Crystals of space group P-6m2 compared by maximum zone-centre phonon frequency without LO shift and minimum optical phonon frequency

Here we compare maximum zone-centre phonon frequency without LO shift and minimum optical phonon frequency for 7 crystals of space group P-6m2. The values come from calculations with SevenNet-l3i5, run in SevenNet 0.13.0.

```
crystal     max. phonon at Γ, no LO shift (cm⁻¹)  min. optical phonon at Γ (cm⁻¹)
SrTiN2                                     608.5                          −579.64
In2CdSiO6                                 1014.4                          −207.67
HfIn2CdO6                                  670.3                          −150.37
Co3Cu5                                     333.7                           −85.83
Sc2TlAs2P                                  339.6                           −41.51
Zr2Ta3NbN6                                 706.7                            64.29
ZrHfN2                                     700.6                           147.69
```

Knowing the maximum zone-centre phonon frequency without LO shift of a crystal here does not help predict its minimum optical phonon frequency. Compare the two ends. In2CdSiO6 shows the highest maximum zone-centre phonon frequency without LO shift, 1014.4 cm⁻¹. Co3Cu5 shows the lowest maximum zone-centre phonon frequency without LO shift, 333.7 cm⁻¹.

Read negative values in the table as imaginary frequencies. When one appears, the structure cannot be stable in this arrangement.